Table of electron affinity, mean nearest-neighbour distance and band gap for sheets that contain chlorine

Using CP2K with PBE, the electron affinity, mean nearest-neighbour distance and band gap were computed for 19 sheets that contain chlorine. The table below summarises the results.

<table>
<tr><th>crystal</th><th>electron affinity (eV)</th><th>mean nearest-neighbour distance (Å)</th><th>band gap (eV)</th></tr>
<tr><td>CaCl2</td><td>2.53</td><td>2.7738</td><td>5.9</td></tr>
<tr><td>YClO</td><td>2.54</td><td>2.5066</td><td>5.0</td></tr>
<tr><td>AgPb4ClO4</td><td>2.55</td><td>2.3279</td><td>2.7</td></tr>
<tr><td>LaClO</td><td>2.59</td><td>2.6569</td><td>4.7</td></tr>
<tr><td>In2ICl</td><td>2.81</td><td>3.0276</td><td>2.0</td></tr>
<tr><td>LuYCl6</td><td>3.28</td><td>2.6110</td><td>5.1</td></tr>
<tr><td>YCl3</td><td>3.44</td><td>2.6508</td><td>5.0</td></tr>
<tr><td>ZnCl2</td><td>3.52</td><td>2.4922</td><td>4.4</td></tr>
<tr><td>Cd2I2BrCl</td><td>4.05</td><td>2.8367</td><td>2.5</td></tr>
<tr><td>Cd2Br3Cl</td><td>4.20</td><td>2.7695</td><td>3.3</td></tr>
<tr><td>Cd2I3Cl</td><td>4.20</td><td>2.9112</td><td>2.3</td></tr>
<tr><td>AsTeCl</td><td>4.28</td><td>2.3984</td><td>1.6</td></tr>
<tr><td>GaTeCl</td><td>4.35</td><td>2.3538</td><td>2.3</td></tr>
<tr><td>BiTeCl</td><td>4.37</td><td>2.7706</td><td>1.7</td></tr>
<tr><td>ScTeCl</td><td>4.92</td><td>2.4551</td><td>2.0</td></tr>
<tr><td>CrClO</td><td>4.94</td><td>2.1079</td><td>0.9</td></tr>
<tr><td>TiCdCl6</td><td>5.90</td><td>2.4071</td><td>2.0</td></tr>
<tr><td>HfSnN2Cl2</td><td>5.96</td><td>2.3302</td><td>1.3</td></tr>
<tr><td>GaClO</td><td>6.90</td><td>2.3191</td><td>1.3</td></tr>
</table>

The largest electron affinity in the table was that of GaClO (6.90 eV), and the smallest was that of CaCl2 (2.53 eV). A smaller band gap was usually found in the crystals whose electron affinity was larger. This tendency did not hold for Cd2Br3Cl and In2ICl. Although Cd2Br3Cl had the larger electron affinity (4.20 eV against 2.81 eV), its band gap of 3.3 eV was larger than the 2.0 eV of In2ICl. Another such case was found for YCl3 and AgPb4ClO4. Of the two, YCl3 had the larger electron affinity, at 3.44 eV compared with 2.55 eV for AgPb4ClO4, but its band gap was larger, at 5.0 eV against 2.7 eV. Although their electron affinity was almost identical, 2.53 eV for CaCl2 and 2.55 eV for AgPb4ClO4, the two differed clearly in band gap, with 5.9 eV against 2.7 eV. For the 3 crystals in the table that contain yttrium, the electron affinity averaged 3.09 eV. The remaining crystals averaged 4.25 eV.